We calculated the volume per atom, elastic constant C44 and shear modulus of 10 crystals of three elements with SevenNet-l3i5, using SevenNet, and the results are given below.

| crystal | volume per atom (Å³) | C44 (GPa) | shear modulus (GPa) |
|---|---|---|---|
| La3TiO6 (P-62m) | 20.538 | 9.06 | 16.9 |
| ReMoP2 (P-3m1) | 14.439 | 153.48 | 64.8 |
| In5As4P (R3m) | 29.015 | 20.99 | 23.3 |
| CaMg2Bi2 (P-3m1) | 30.811 | 14.31 | 13.0 |
| Al3CuIr (P3m1) | 15.445 | 37.62 | 46.3 |
| Zn3Al2O6 (R3m) | 10.895 | 49.33 | 52.7 |
| TiTaFe2 (Heusler) | 13.708 | 47.71 | 45.6 |
| Cr6FeNi (Pm-3) | 11.489 | 59.86 | 68.2 |
| ThBiSe (P4/nmm) | 28.667 | 11.63 | 17.3 |
| Ti2SiN (R3m) | 12.510 | 90.10 | 84.0 |

As a tendency, crystals with a higher shear modulus showed a smaller volume per atom. This did not hold for In5As4P and La3TiO6. In5As4P had a higher shear modulus (23.3 GPa, against 16.9 GPa for La3TiO6), and yet its volume per atom was larger: 29.015 Å³ against 20.538 Å³. At the top of the range in volume per atom stood CaMg2Bi2 with 30.811 Å³, and at the bottom Zn3Al2O6 with 10.895 Å³.